# Computed values of density and volume per atom, elemental crystals

For 9 elemental crystals, we calculated the density and volume per atom with r2SCAN+D3(BJ), using VASP. The results are collected in the following table.

| crystal | structure | density (g/cm³) | volume per atom (Å³) |
|---|---|---|---|
| Re | fcc | 21.1 | 14.63 |
| Au | fcc | 19.0 | 17.23 |
| Rh | fcc | 12.6 | 13.59 |
| Tc | fcc | 11.4 | 14.16 |
| Lu | bcc | 10.0 | 29.02 |
| Te | P3_121 | 6.2 | 34.34 |
| Sn | diamond | 5.6 | 34.90 |
| Se | P3_121 | 4.8 | 27.05 |
| Na | bcc | 1.1 | 36.09 |

On the whole, a higher density tends to come with a smaller volume per atom. Re and Rh go against this tendency. With a density of 21.1 g/cm³, Re is above Rh (12.6 g/cm³), while the volume per atom of Re, 14.63 Å³, is larger than that of Rh, 13.59 Å³. The density of Re is higher than that of Rh, despite its larger volume per atom. Its atoms are heavier on average (186.21 u against 102.91 u), and since density is mean atomic mass divided by volume per atom, this is what decides it. Looking at the density column, the values range from 1.1 g/cm³ for Na up to 21.1 g/cm³ for Re.